Using the unnamed code and PBE, we obtained the change in volume per atom and distance to the site's neighbours of 9 mercury-doped crystals that contain antimony, listed in the table that follows.

<table>
<tr><th>crystal</th><th>crystal structure</th><th>defect</th><th>change in volume (%)</th><th>mean distance to neighbours (Å)</th></tr>
<tr><td>Ga4In2Sb5P</td><td>Pm</td><td>Hg-doped, cell of 24 atoms</td><td>−0.62</td><td>2.78</td></tr>
<tr><td>ScGaInSb3</td><td>I4mm</td><td>Hg-doped, cell of 30 atoms</td><td>−0.44</td><td>3.05</td></tr>
<tr><td>In4Sb3As</td><td>P-43m</td><td>Hg-doped, cell of 32 atoms</td><td>−0.37</td><td>2.80</td></tr>
<tr><td>InFe2Co4Sb</td><td>R-3m</td><td>Hg-doped, cell of 32 atoms</td><td>0.06</td><td>2.78</td></tr>
<tr><td>InCoCuSb</td><td>Pmn2_1</td><td>Hg-doped, cell of 32 atoms</td><td>0.11</td><td>2.69</td></tr>
<tr><td>AlGaIn2Sb4</td><td>Cm</td><td>Hg-doped, cell of 32 atoms</td><td>0.55</td><td>2.82</td></tr>
<tr><td>GaIn2SbAs2</td><td>P3m1</td><td>Hg-doped, cell of 36 atoms</td><td>0.63</td><td>2.76</td></tr>
<tr><td>Al4Ga4Sb5As3</td><td>Cm</td><td>Hg-doped, cell of 32 atoms</td><td>0.79</td><td>2.73</td></tr>
<tr><td>Ga4B2SbP5</td><td>P3m1</td><td>Hg-doped, cell of 48 atoms</td><td>1.04</td><td>2.45</td></tr>
</table>

Crystals with a larger distance to the site's neighbours mostly show a smaller change in volume per atom, although not every pair need follow this. Hg-doped AlGaIn2Sb4 and Hg-doped Ga4In2Sb5P run against this pattern. Hg-doped AlGaIn2Sb4 has the larger distance to the site's neighbours (2.82 Å vs. 2.78 Å), and still its change in volume per atom, 0.55 %, is larger than the −0.62 % found for Hg-doped Ga4In2Sb5P.